## Crystals of space group P-6m2 that contain arsenic: mean nearest-neighbour distance and density of states near the Fermi level

Calculations with PBEsol in Quantum ESPRESSO supply the mean nearest-neighbour distance and density of states near the Fermi level of the 14 crystals of space group P-6m2 that contain arsenic shown below. The mean atomic mass given in the table is determined by the composition alone and does not derive from the calculations.

| crystal | mean atomic mass (u) | mean nearest-neighbour distance (Å) | DOS within 0.2 eV of the Fermi level (states/eV per atom) |
|---|---|---|---|
| Fe2AsI | 78.4 | 2.426 | 1.071 |
| Mg2MoAs2F | 52.2 | 2.221 | 0.297 |
| Sc2TlAs2P | 79.2 | 2.582 | 0.322 |
| Ti4AlAsC2 | 39.7 | 2.269 | 0.524 |
| Cd2AsCl | 83.8 | 2.807 | 0.306 |
| Fe2AsBr | 66.6 | 2.406 | 1.022 |
| Cd2AsBr | 94.9 | 2.839 | 0.276 |
| CuSn4As3 | 95.4 | 2.696 | 0.478 |
| Zn4CuAs3 | 68.7 | 2.583 | 0.294 |
| BaAgAs | 106.7 | 2.901 | 0.120 |
| BaAuAs | 136.4 | 2.887 | 0.232 |
| ScAl2As3 | 53.9 | 2.626 | 0.237 |
| Mg4CuAs3 | 48.2 | 2.644 | 0.173 |
| Co4AsC2Cl | 46.3 | 2.077 | 0.468 |

Taken as a whole, the table shows a smaller mean nearest-neighbour distance for crystals whose density of states near the Fermi level is higher. An exception is found in Fe2AsI and Co4AsC2Cl. The density of states near the Fermi level of Fe2AsI is higher (1.071 states/eV per atom against 0.468 states/eV per atom), but its mean nearest-neighbour distance, at 2.426 Å, is larger than that of Co4AsC2Cl, at 2.077 Å. Of the crystals in the table, Fe2AsI has the highest density of states near the Fermi level, at 1.071 states/eV per atom, and BaAgAs the lowest, at 0.120 states/eV per atom.